# Crystals of space group R3m: density of states near the Fermi level and mean nearest-neighbour distance

Here are 16 crystals of space group R3m with their density of states near the Fermi level and mean nearest-neighbour distance. The values come from LDA calculations run in SIESTA 5.4.2. Mean atomic mass comes from the formula alone, not from the calculations.

```json
[
  {"crystal": "Tl4GeC2", "DOS within 0.2 eV of the Fermi level (states/eV per atom)": 0.4, "mean nearest-neighbour distance (Å)": 2.48, "mean atomic mass (u)": 130.60},
  {"crystal": "In4Te3S3", "DOS within 0.2 eV of the Fermi level (states/eV per atom)": 0.3, "mean nearest-neighbour distance (Å)": 2.77, "mean atomic mass (u)": 93.83},
  {"crystal": "In2SbP", "DOS within 0.2 eV of the Fermi level (states/eV per atom)": 0.0, "mean nearest-neighbour distance (Å)": 2.61, "mean atomic mass (u)": 95.59},
  {"crystal": "TiVCN", "DOS within 0.2 eV of the Fermi level (states/eV per atom)": 0.4, "mean nearest-neighbour distance (Å)": 2.06, "mean atomic mass (u)": 31.21},
  {"crystal": "BaHfO2", "DOS within 0.2 eV of the Fermi level (states/eV per atom)": 0.3, "mean nearest-neighbour distance (Å)": 2.13, "mean atomic mass (u)": 86.95},
  {"crystal": "GePb9", "DOS within 0.2 eV of the Fermi level (states/eV per atom)": 0.3, "mean nearest-neighbour distance (Å)": 2.90, "mean atomic mass (u)": 193.74},
  {"crystal": "HfTiN2", "DOS within 0.2 eV of the Fermi level (states/eV per atom)": 0.4, "mean nearest-neighbour distance (Å)": 2.00, "mean atomic mass (u)": 63.59},
  {"crystal": "Hg2AsI", "DOS within 0.2 eV of the Fermi level (states/eV per atom)": 0.1, "mean nearest-neighbour distance (Å)": 2.66, "mean atomic mass (u)": 150.75},
  {"crystal": "Ni2PdPt", "DOS within 0.2 eV of the Fermi level (states/eV per atom)": 1.6, "mean nearest-neighbour distance (Å)": 2.47, "mean atomic mass (u)": 104.72},
  {"crystal": "Al4SnC2", "DOS within 0.2 eV of the Fermi level (states/eV per atom)": 0.2, "mean nearest-neighbour distance (Å)": 2.13, "mean atomic mass (u)": 35.81},
  {"crystal": "Ge3C2", "DOS within 0.2 eV of the Fermi level (states/eV per atom)": 0.2, "mean nearest-neighbour distance (Å)": 1.98, "mean atomic mass (u)": 48.38},
  {"crystal": "GePbSbAs", "DOS within 0.2 eV of the Fermi level (states/eV per atom)": 0.3, "mean nearest-neighbour distance (Å)": 2.61, "mean atomic mass (u)": 119.13},
  {"crystal": "Si3GeSn2C4", "DOS within 0.2 eV of the Fermi level (states/eV per atom)": 0.2, "mean nearest-neighbour distance (Å)": 2.01, "mean atomic mass (u)": 44.23},
  {"crystal": "Ga4InAs2N3", "DOS within 0.2 eV of the Fermi level (states/eV per atom)": 0.1, "mean nearest-neighbour distance (Å)": 2.05, "mean atomic mass (u)": 58.56},
  {"crystal": "GePbTeC", "DOS within 0.2 eV of the Fermi level (states/eV per atom)": 0.2, "mean nearest-neighbour distance (Å)": 2.28, "mean atomic mass (u)": 104.86},
  {"crystal": "ZrTiC", "DOS within 0.2 eV of the Fermi level (states/eV per atom)": 0.5, "mean nearest-neighbour distance (Å)": 2.16, "mean atomic mass (u)": 50.37}
]
```

The largest mean nearest-neighbour distance belongs to GePb9 (2.90 Å), the smallest to Ge3C2 (1.98 Å). There is a rough trend. A larger mean nearest-neighbour distance usually comes with a higher mean atomic mass. Al4SnC2 and HfTiN2 go against this. Al4SnC2 has the larger mean nearest-neighbour distance of the two (2.13 Å against 2.00 Å), yet its mean atomic mass is lower: 35.81 u against 63.59 u.